## Calculated mean nearest-neighbour distance and density of crystals that contain oxygen

For 11 crystals that contain oxygen, we calculated mean nearest-neighbour distance and density with vdW-DF-cx+U in VASP 6.6.1. The results are in the table.

```
crystal,structure,mean nearest-neighbour distance (Å),density (g/cm³)
CaCO3,R-3c,1.5099,2.71
MgCO3,R-3c,1.4580,3.00
ZrMo2O8,P-3m1,1.7840,3.81
MgZnO2,Cmmm,1.9354,4.16
ZrWMoO8,P3m1,1.7966,4.63
VO2,fluorite,2.0553,5.15
ZrW2O8,P-3m1,1.8094,5.46
ZrO2,fluorite,2.1994,6.25
ZnCdO2,R3m,1.9718,6.53
CeO2,fluorite,2.3625,7.04
HfO2,fluorite,2.1795,10.96
```

Across the table, the mean nearest-neighbour distance ranges from 1.4580 Å for MgCO3 to 2.3625 Å for CeO2. Where the mean nearest-neighbour distance is larger, the density is usually higher too. Compare CaCO3 and MgCO3. CaCO3 has a larger mean nearest-neighbour distance (1.5099 Å, against 1.4580 Å for MgCO3), but a lower density (2.71 g/cm³, against 3.00 g/cm³). ZrO2 and HfO2 have nearly the same mean nearest-neighbour distance (2.1994 Å and 2.1795 Å). Their density differs clearly: 6.25 g/cm³ against 10.96 g/cm³.